Computed gap between filled and empty levels, maximum shift of a host atom and outward shift of the neighbours of selected point defects in crystals that contain silicon

Values of gap between filled and empty levels, maximum shift of a host atom and outward shift of the neighbours were computed with PBE in CP2K for 6 point defects in crystals that contain silicon. They are listed below.

| crystal | crystal structure | defect | gap between filled and empty levels (eV) | max. shift of a host atom (Å) | mean outward shift of neighbours (Å) |
|---|---|---|---|---|---|
| SiGe3 | R-3m | Si vacancy, cell of 31 atoms | 0.00 | 2.137 | -0.6 |
| Si5Ge | I-4m2 | Ge vacancy, cell of 29 atoms | 0.00 | 0.485 | -0.4 |
| SiGe4 | R-3m | Ge vacancy (site 2 of 4), cell of 29 atoms | 0.00 | 0.461 | -0.4 |
| SiGe | zinc blende | Si-on-Ge antisite, cell of 32 atoms | 0.63 | 0.046 | 0.0 |
| Si3Ge5 | P3m1 | Ge-on-Si antisite (site 2 of 3), cell of 32 atoms | 0.32 | 0.050 | 0.0 |
| Si2GeN4 | Imma | Si vacancy (6-fold site), cell of 27 atoms | 1.49 | 0.615 | 0.4 |

A larger gap between filled and empty levels usually goes together with a larger outward shift of the neighbours in this table.